Here are 12 crystals of space group P3m1 with their product of resistivity and mean free path, Drude plasma energy, density of states near the Fermi level and mean nearest-neighbour distance, calculated with PBE using VASP 6.6.1.

| crystal | resistivity × mean free path (×10⁻¹⁶ Ω m²) | Drude plasma energy (eV) | DOS within 0.2 eV of the Fermi level (states/eV per atom) | mean nearest-neighbour distance (Å) |
|---|---|---|---|---|
| HfTiSnN3 | 31.5 | 3.75 | 0.1 | 2.205 |
| ZrWSi | 15.4 | 3.87 | 0.6 | 2.559 |
| Ta2NbCN2 | 14.2 | 3.87 | 0.4 | 2.229 |
| AlNi | 12.5 | 4.13 | 0.6 | 2.447 |
| Zr2VCN2 | 12.6 | 4.17 | 0.4 | 2.207 |
| NbRuCN | 9.2 | 4.24 | 0.6 | 2.089 |
| HfTiRuN3 | 11.7 | 4.32 | 0.4 | 2.161 |
| Hf2NbC2N | 14.9 | 4.58 | 0.3 | 2.257 |
| AuPd3SnBi | 10.7 | 5.78 | 0.5 | 2.810 |
| CuAgIrMo | 10.2 | 5.79 | 0.5 | 2.696 |
| TaMoN | 6.9 | 6.50 | 0.6 | 2.145 |
| CuAuSnSb | 10.9 | 6.78 | 0.4 | 2.730 |

Where the Drude plasma energy is higher, the product of resistivity and mean free path tends to be smaller. Hf2NbC2N doesn't follow this. Its Drude plasma energy is higher than that of AlNi (4.58 eV against 4.13 eV), yet its product of resistivity and mean free path, 14.9 ×10⁻¹⁶ Ω m², is larger than the 12.5 ×10⁻¹⁶ Ω m² of AlNi. Another case is CuAuSnSb, which has a higher Drude plasma energy than NbRuCN (6.78 eV vs. 4.24 eV) and still ends up with a larger product of resistivity and mean free path: 10.9 ×10⁻¹⁶ Ω m², compared with 9.2 ×10⁻¹⁶ Ω m² for NbRuCN.